Crystals that contain aluminium and their calculated Debye temperature and estimated Vickers hardness

We calculated the Debye temperature and estimated Vickers hardness of 7 crystals that contain aluminium with PBEsol as implemented in the unnamed plane-wave code, and the table that follows reports the values obtained. Whether every one of these crystals can be made is not something these calculations reveal, and some of them exist only on paper.

| crystal | structure | elastic Debye temperature (K) | estimated Vickers hardness (GPa) |
|---|---|---|---|
| Al4GaB7N12 | P3m1 | 1117 | 25.4 |
| Al2Ga4AsP5 | Pmm2 | 434 | 7.4 |
| Al2BSb2As | Cm | 352 | 6.4 |
| Al7As6P | R3 | 397 | 6.1 |
| Al3SbAs2 | P3m1 | 339 | 5.3 |
| Al4In2Sb4AsP | Cm | 264 | 4.0 |
| AlIn3Sb3As | R3m | 215 | 3.4 |

On the whole, the estimated Vickers hardness is higher where the Debye temperature is higher, even if not every pair of crystals follows this pattern. One pair that departs from this trend is Al7As6P and Al2BSb2As. Although the Debye temperature of Al7As6P is higher (397 K compared with 352 K), its estimated Vickers hardness of 6.1 GPa is lower than the 6.4 GPa found for Al2BSb2As. For the 4 crystals that contain antimony, the mean estimated Vickers hardness is 4.8 GPa, and for all other crystals in the table it is 13.0 GPa.